**Effective hole mass, density and mean nearest-neighbour distance of crystals of three elements**

The table below lists the effective hole mass, density and mean nearest-neighbour distance of 10 crystals of three elements, all calculated with PBEsol in VASP.

| crystal | structure | hole mass (mₑ) | density (g/cm³) | mean nearest-neighbour distance (Å) |
|---|---|---|---|---|
| Ca5As3H | P6_3/mcm | 0.173 | 3.6 | 2.812 |
| Al5BiP4 | I-4 | 0.316 | 3.5 | 2.404 |
| GaTlS2 | I222 | 0.492 | 6.2 | 2.542 |
| ZnGeN2 | R-3m | 0.623 | 7.2 | 2.078 |
| Na5InS4 | P2_1/m | 0.638 | 2.6 | 2.620 |
| Al5C3N | P6_3mc | 0.865 | 3.0 | 1.927 |
| NbSbO4 | Cmmm | 0.982 | 5.8 | 2.026 |
| Zr3SnO8 | Immm | 1.855 | 5.7 | 2.083 |
| Ti3PbO8 | Cmmm | 1.938 | 5.9 | 1.967 |
| Sc5Al2N7 | I-4m2 | 5.657 | 3.4 | 2.024 |

As a rule, though with exceptions, the effective hole mass is smaller where the mean nearest-neighbour distance is larger. This does not hold for Na5InS4 and Al5BiP4, though: the mean nearest-neighbour distance of Na5InS4 is larger (2.620 Å compared with 2.404 Å), yet its effective hole mass is larger than that of Al5BiP4 (0.638 mₑ compared with 0.316 mₑ). NbSbO4 and Sc5Al2N7 have nearly the same mean nearest-neighbour distance (2.026 Å and 2.024 Å) but clearly different values of effective hole mass: 0.982 mₑ and 5.657 mₑ.